Here we look at 9 crystals of space group R-3m. Their density, band gap and mean nearest-neighbour distance, given in the table, come from calculations with LAK carried out in VASP. The mean atomic mass is fixed by the formula, so it is not among the calculated results.

| crystal | density (g/cm³) | band gap (eV) | mean atomic mass (u) | mean nearest-neighbour distance (Å) |
|---|---|---|---|---|
| NaYbS2 | 4.913 | 3.1 | 65.0 | 2.7584 |
| RbLaSe2 | 4.524 | 2.8 | 95.6 | 3.1825 |
| Ca2TeS | 3.517 | 2.0 | 60.0 | 2.9984 |
| GaN | 5.566 | 1.5 | 41.9 | 1.7738 |
| Ba2NCl | 4.729 | 1.3 | 81.0 | 2.9490 |
| InCuO2 | 6.130 | 0.7 | 52.6 | 1.9490 |
| Hf5Al2C3 | 10.204 | 0.0 | 98.2 | 2.4164 |
| TiWC2 | 10.239 | 0.0 | 63.9 | 2.1802 |
| In2Pd3 | 9.713 | 0.0 | 109.8 | 2.7769 |

The density and the band gap tend to move in opposite directions: where the density is higher, the band gap is usually smaller. A case that runs against it is NaYbS2, whose density of 4.913 g/cm³ exceeds the 3.517 g/cm³ of Ca2TeS, while its band gap of 3.1 eV is larger than the value for Ca2TeS, 2.0 eV.